Crystals of three elements: Debye temperature, minimum optical phonon frequency, maximum zone-centre phonon frequency without LO shift and longitudinal speed of sound

This table collects 13 crystals of three elements together with their Debye temperature, minimum optical phonon frequency, maximum zone-centre phonon frequency without LO shift and longitudinal speed of sound. The values come from calculations with GFN1-xTB, run in tblite.

| crystal | elastic Debye temperature (K) | min. optical phonon at Γ (cm⁻¹) | max. phonon at Γ, no LO shift (cm⁻¹) | longitudinal speed of sound (km/s) |
|---|---|---|---|---|
| In3As2P (P6_3mc) | 196.11 | 18.5 | 339.7 | 3.886 |
| In4AsP3 (I-42m) | 241.53 | 44.1 | 341.8 | 4.402 |
| Si4Ge7Sn3 (R3m) | 282.24 | 24.4 | 345.4 | 4.755 |
| GaIn2P3 (P3m1) | 297.22 | 43.0 | 356.4 | 5.012 |
| Si2Ge3Sn (Imm2) | 315.49 | 51.7 | 351.5 | 5.187 |
| Al7As5P2 (R3m) | 356.60 | 33.4 | 428.6 | 5.620 |
| Ga5InP6 (Cm) | 359.30 | 52.4 | 358.2 | 5.547 |
| Al8As5P3 (P2) | 374.16 | 69.2 | 405.3 | 5.817 |
| Si2PbN4 (P2_1/m) | 393.48 | 54.7 | 930.2 | 5.433 |
| Al7GaP8 (Pm) | 463.86 | 83.2 | 385.2 | 6.889 |
| HfTi3C4 (C2/m) | 636.10 | 153.4 | 633.6 | 7.355 |
| B3AsP2 (Cm) | 845.10 | 137.4 | 767.6 | 9.447 |
| B2PN (R3m) | 1175.58 | 281.2 | 953.3 | 11.969 |

The highest longitudinal speed of sound belongs to B2PN (11.969 km/s), and the lowest to In3As2P (3.886 km/s). As a general tendency, the longitudinal speed of sound is higher where the Debye temperature is higher. Si2PbN4 and Al7As5P2 go against this. With 393.48 K, Si2PbN4 has the higher Debye temperature (for Al7As5P2 it is 356.60 K), but the longitudinal speed of sound of Si2PbN4, 5.433 km/s, is lower than that of Al7As5P2, 5.620 km/s.